**Calculated mean nearest-neighbour distance, density of states near the Fermi level, density and band gap of crystals of space group P-3m1 that contain sulfur**

For each of 9 crystals of space group P-3m1 that contain sulfur, mean nearest-neighbour distance, density of states near the Fermi level, density and band gap are given. These were obtained with r2SCAN+rVV10, run in the unnamed plane-wave code.

| crystal | mean nearest-neighbour distance (Å) | DOS within 0.2 eV of the Fermi level (states/eV per atom) | density (g/cm³) | band gap (eV) |
|---|---|---|---|---|
| NbSn2S6 | 2.5374 | 0.264 | 4.4 | 0.0 |
| Zn2PbSe2S | 2.6917 | 0.040 | 7.1 | 0.0 |
| In2Ge2S5 | 2.5292 | 0.176 | 4.5 | 0.0 |
| Hg2PbSe2S | 2.8500 | 0.140 | 9.2 | 0.0 |
| CrGa2S4 | 2.2962 | 0.520 | 3.8 | 0.0 |
| Nb2SnS6 | 2.5056 | 0.472 | 4.4 | 0.0 |
| Ga2CoS4 | 2.2683 | 0.243 | 4.1 | 0.0 |
| NbSnS4 | 2.5214 | 0.374 | 4.4 | 0.0 |
| Ga2CuS4 | 2.2729 | 0.371 | 4.0 | 0.0 |

At 9.2 g/cm³, the density of Hg2PbSe2S is the highest in the table. The lowest is that of CrGa2S4, at 3.8 g/cm³. A larger mean nearest-neighbour distance mostly goes with a higher density here. Compare CrGa2S4 (mean nearest-neighbour distance 2.2962 Å, density 3.8 g/cm³) with Ga2CoS4 (mean nearest-neighbour distance 2.2683 Å, density 4.1 g/cm³). CrGa2S4 has the larger mean nearest-neighbour distance, yet the lower density.